## Density and maximum atomic spin moment across crystals of space group F-43m

Below you'll find 10 crystals of space group F-43m with their density and maximum atomic spin moment. These are calculated values. The method was PBE, run in GPAW.

```
crystal    density (g/cm³)  max. spin moment of an atom (μB)
MnGaPtOs            14.758                             3.314
Cr4FeCuS8            4.008                             3.127
MnCoNiSi             7.281                             3.119
MnCoNi2              8.295                             3.073
SrZrFe4              6.906                             2.099
InAgPdRe            12.358                             1.874
V4AlTe8              6.213                             1.277
Mn4GeS8              4.257                             1.003
ScTi4Ta              6.116                             0.676
GaMo4Te8             7.399                             0.190
```

Knowing the density of a crystal here tells you little about its maximum atomic spin moment. MnCoNiSi and GaMo4Te8 have nearly the same density, 7.281 g/cm³ and 7.399 g/cm³. Their maximum atomic spin moment differs clearly, 3.119 μB against 0.190 μB.

Calculations like these do not show whether all of these crystals can be made. Some of them exist only on paper.